## Comparing minimum optical phonon frequency and electron–phonon coupling constant across crystals of two elements

Below are 20 crystals of two elements. Their minimum optical phonon frequency and electron–phonon coupling constant come from calculations with PBEsol, run in the unnamed code.

| crystal | min. optical phonon at Γ (cm⁻¹) | electron–phonon coupling λ |
|---|---|---|
| Ta2Nb3 (R-3m) | 113.42 | 0.954 |
| TiW (Cmmm) | 153.85 | 0.872 |
| TiMo (Cmmm) | 175.16 | 0.769 |
| Ta5Mo (Cmmm) | 93.83 | 0.759 |
| In2Ir (I4/mcm) | 64.54 | 0.632 |
| Nb3Cu2 (I4/mmm) | 105.17 | 0.478 |
| Au7Sn (Fm-3m) | 38.77 | 0.429 |
| NbH2 (fluorite) | 1120.26 | 0.394 |
| AlRh7 (Fm-3m) | 123.48 | 0.362 |
| LuB2 (P6/mmm) | 362.95 | 0.356 |
| HfMo2 (cubic Laves) | 142.01 | 0.282 |
| ScAl2 (cubic Laves) | 159.62 | 0.267 |
| SrSi2 (CdI2 type) | 157.22 | 0.245 |
| Cu5Pt3 (R-3m) | 67.76 | 0.199 |
| VB (Cmcm) | 292.44 | 0.186 |
| ReO3 (ReO3 type) | 367.38 | 0.186 |
| Ni2W (Cmcm) | 129.57 | 0.183 |
| TaCo3 (Cu3Au type) | 173.37 | 0.180 |
| TiP (P6_3/mmc) | 152.07 | 0.164 |
| Cu7Au (Fm-3m) | 86.70 | 0.139 |

NbH2 has the highest minimum optical phonon frequency in the table, 1120.26 cm⁻¹. At the other end, Au7Sn has the lowest minimum optical phonon frequency, 38.77 cm⁻¹. Knowing the minimum optical phonon frequency of a crystal here tells us little about its electron–phonon coupling constant. The two are not clearly related. TiW has a minimum optical phonon frequency of 153.85 cm⁻¹ and TiP one of 152.07 cm⁻¹, so the two are nearly equal in this respect. Their electron–phonon coupling constant tells a different story: 0.872 for TiW, 0.164 for TiP. The 3 crystals that contain niobium have a mean minimum optical phonon frequency of 446.28 cm⁻¹. For the rest, the mean is 161.22 cm⁻¹.